## Elastic constant C13, longitudinal speed of sound and Young's modulus in crystals that contain gallium

The table lists the calculated elastic constant C13, longitudinal speed of sound and Young's modulus of 14 crystals that contain gallium, obtained with PBEsol in Quantum ESPRESSO 7.5.

<table>
<tr><th>crystal</th><th>C13 (GPa)</th><th>longitudinal speed of sound (km/s)</th><th>Young's modulus (GPa)</th></tr>
<tr><td>GaAuO2 (R-3m)</td><td>115.0</td><td>4.9</td><td>157</td></tr>
<tr><td>GaAlAs2 (I-42d)</td><td>52.2</td><td>5.3</td><td>103</td></tr>
<tr><td>AlGa2As3 (I-4m2)</td><td>51.5</td><td>5.2</td><td>105</td></tr>
<tr><td>AlGaSbP (P3m1)</td><td>31.3</td><td>5.2</td><td>93</td></tr>
<tr><td>AlGaIn2O6 (R-3)</td><td>67.9</td><td>6.4</td><td>220</td></tr>
<tr><td>GaTlAsP (R3m)</td><td>32.7</td><td>4.0</td><td>82</td></tr>
<tr><td>Na2GaH4ClO4 (P4/nmm)</td><td>25.9</td><td>4.7</td><td>42</td></tr>
<tr><td>YGa2N3 (I-4m2)</td><td>126.9</td><td>6.0</td><td>96</td></tr>
<tr><td>Al5GaN6 (P31m)</td><td>103.9</td><td>9.7</td><td>293</td></tr>
<tr><td>ScGa2InO6 (P3m1)</td><td>105.7</td><td>6.7</td><td>154</td></tr>
<tr><td>GaSb (wurtzite)</td><td>22.9</td><td>4.0</td><td>76</td></tr>
<tr><td>AlGaB2N4 (R3m)</td><td>105.8</td><td>10.0</td><td>349</td></tr>
<tr><td>Sc2AlGaN4 (P4/mmm)</td><td>131.8</td><td>9.3</td><td>385</td></tr>
<tr><td>ScAl2GaN4 (P4mm)</td><td>154.0</td><td>9.6</td><td>412</td></tr>
</table>

A higher Young's modulus tends to go with a higher longitudinal speed of sound. Although the Young's modulus of GaAuO2 is higher than that of YGa2N3 (157 GPa against 96 GPa), its longitudinal speed of sound is lower (4.9 km/s against 6.0 km/s). Averaged over the 5 crystals that contain nitrogen, the Young's modulus is 307 GPa, compared with 115 GPa for the rest.

Calculations of this kind do not show whether all of these crystals can be made, and some exist only on paper.